## Results for the shear modulus, Debye temperature and bulk modulus of crystals that contain boron

Calculations with r2SCAN in VASP gave the shear modulus, Debye temperature and bulk modulus for 11 crystals that contain boron, which are tabulated below.

\begin{tabular}{lrrr}
\hline
crystal & shear modulus (GPa) & elastic Debye temperature (K) & bulk modulus (GPa) \\
\hline
BP (wurtzite) & 176 & 1105 & 170.5 \\
CrB2 (P6/mmm) & 196 & 1016 & 248.9 \\
GaB2PN2 (I-4m2) & 170 & 968 & 215.7 \\
AlB3P4 (Amm2) & 107 & 854 & 134.3 \\
B2AsP (P-4m2) & 154 & 850 & 156.2 \\
MoB2 (P6/mmm) & 169 & 767 & 313.3 \\
HfB2 (P6/mmm) & 253 & 723 & 261.9 \\
BSb (zinc blende) & 91 & 483 & 104.8 \\
ThLaRu6B4 (P6/mmm) & 103 & 440 & 231.7 \\
YRh3B (Pm-3m) & 93 & 430 & 197.8 \\
AlB2Sb3 (Imm2) & 59 & 395 & 81.6 \\
\hline
\end{tabular}

In general, a higher Debye temperature went together with a higher shear modulus, although not in every case. The tendency did not hold for GaB2PN2 compared with HfB2: with a higher Debye temperature (968 K against 723 K), GaB2PN2 had a lower shear modulus, 170 GPa against 253 GPa. A further exception was found for AlB3P4 and MoB2: AlB3P4 had the higher Debye temperature (854 K against 767 K), yet its shear modulus of 107 GPa was lower than the 169 GPa of MoB2. The mean Debye temperature was 944 K among the 4 crystals that contain phosphorus and 608 K among the others. The highest Debye temperature in the table was found for BP, at 1105 K, and the lowest for AlB2Sb3, at 395 K.